# A survey of crystals that contain aluminium by calculated volume per atom and density

Calculations with LDA in the unnamed plane-wave code supply the volume per atom and density of the 10 crystals that contain aluminium gathered in the following table. Mean atomic masses are taken from the formula rather than from the calculations.

| crystal | structure | volume per atom (Å³) | density (g/cm³) | mean atomic mass (u) |
|---|---|---|---|---|
| Al2Ga4PN5 | P3m1 | 12.05 | 4.981 | 36.16 |
| YSc2AlO6 | R3 | 11.07 | 4.528 | 30.18 |
| Al3InN4 | Pmmm | 9.24 | 5.656 | 31.47 |
| Ti5Al2C3 | R-3m | 12.59 | 4.343 | 32.93 |
| Al3GaIn2As6 | C2/m | 19.40 | 5.918 | 69.15 |
| AlN | rock salt | 8.07 | 4.218 | 20.49 |
| AlN | WC type | 8.61 | 3.953 | 20.49 |
| Mg3Al2Cd2 | Cm | 19.23 | 4.338 | 50.24 |
| Al4Cu15 | P4/mmm | 11.76 | 7.886 | 55.85 |
| Al3Ag | P-6m2 | 15.85 | 4.944 | 47.20 |

Broadly, the mean atomic mass and the volume per atom move in the same direction: the higher the one, the larger the other, with some exceptions. Against this tendency, Al4Cu15 has a higher mean atomic mass than Ti5Al2C3 (55.85 u against 32.93 u) but a smaller volume per atom (11.76 Å³ against 12.59 Å³). Averaged over the 4 crystals that contain nitrogen, the volume per atom comes to 9.49 Å³, while the others average 14.98 Å³.